Films with (010) faces that contain ruthenium: mean nearest-neighbour distance and surface energy

Listed below are 10 films with (010) faces that contain ruthenium. Their mean nearest-neighbour distance and surface energy were calculated in the unnamed plane-wave code with PBEsol.

```
crystal,crystal structure,film,mean nearest-neighbour distance (Å),surface energy (J/m²)
TaNb3Ru4(010),Cmmm,11.9 Å,2.61,3.166
TiAl5Ru6(010),Cmmm,12.7 Å,2.56,2.515
Al2Ru(010),Fddd,12.0 Å,2.55,2.632
Al6CoNiRu4(010),Cmmm,6.2 Å,2.51,2.460
Al3CoRhRu(010),Amm2,6.2 Å,2.49,2.498
RuTeSe(010),Pmn2_1,12.3 Å,2.47,1.223
CoNiRu(010),P2_1/m,5.1 Å,2.39,2.932
RuAs2(010),Pnnm,6.2 Å,2.38,1.519
RuPSe(010),P2_1/c,8.9 Å,2.31,1.409
RuWO4(010),Cmmm,13.7 Å,1.94,1.197
```

Mean nearest-neighbour distance and surface energy tend to rise together in this table. Against the trend, Al6CoNiRu4(010) has a larger mean nearest-neighbour distance than CoNiRu(010), 2.51 Å against 2.39 Å, while its surface energy of 2.460 J/m² is lower than the 2.932 J/m² of CoNiRu(010).

The same holds for RuTeSe(010) against RuAs2(010), where the mean nearest-neighbour distance is larger for RuTeSe(010) (2.47 Å against 2.38 Å) while the surface energy is lower (1.223 J/m² against 1.519 J/m²). Of all entries, TaNb3Ru4(010) has the highest surface energy and RuWO4(010) the lowest surface energy, with 3.166 J/m² and 1.197 J/m².